# Computed change in volume per atom, distance to the site's neighbours and substitution energy of selected selenium-doped crystals

The table lists the change in volume per atom, distance to the site's neighbours and substitution energy of 11 selenium-doped crystals, calculated with MACE-MPA-0+D3(BJ) in MACE.

\begin{tabular}{lrrrrr}
\hline
crystal & crystal structure & defect & change in volume (\%) & mean distance to neighbours (Å) & substitution energy (eV) \\
\hline
HgTe & zinc blende & Se-doped, cell of 32 atoms & -1.182 & 2.95 & 1.095 \\
BiSI & Pnma & Se-doped, cell of 24 atoms & -1.583 & 2.86 & 1.342 \\
BiSb3Te5S & R3m & Se-doped, cell of 40 atoms & -0.667 & 2.84 & -0.210 \\
Al2GaIn2As5 & R3m & Se-doped, cell of 30 atoms & -0.181 & 2.65 & -0.374 \\
MgCl2 & CdI2 type & Se-doped, +1\% biaxial strain in the (0001) plane, cell of 54 atoms & 2.055 & 2.56 & 2.846 \\
ZnHgS2 & Cm & Se-doped, cell of 36 atoms & 0.881 & 2.54 & 0.129 \\
AlGa2AsP2 & P3m1 & Se-doped, cell of 24 atoms & -0.092 & 2.52 & -0.312 \\
LiNbO3 & R3c & Se-doped, cell of 40 atoms & 4.035 & 2.45 & 4.614 \\
ZrCl4 & P2/c & Se-doped, cell of 30 atoms & 0.700 & 2.41 & 2.567 \\
Sr2TiO4 & I4/mmm & Se-doped, cell of 35 atoms & 5.814 & 2.39 & 5.840 \\
Si3Ge3N8 & Cc & Se-doped, cell of 28 atoms & 5.662 & 2.25 & 4.095 \\
\hline
\end{tabular}

- For Se-doped Sr2TiO4 the substitution energy is 5.840 eV, the highest substitution energy listed. For Se-doped Al2GaIn2As5 it is -0.374 eV, the lowest substitution energy listed.
- A larger change in volume per atom mostly goes with a higher substitution energy in this table.
- Se-doped AlGa2AsP2 has a larger change in volume per atom than Se-doped BiSI (-0.092 % against -1.583 %). Its substitution energy is nevertheless lower: -0.312 eV against 1.342 eV.
- Mean substitution energy: 0.420 eV for the 3 crystals that contain sulfur, 2.546 eV for the rest.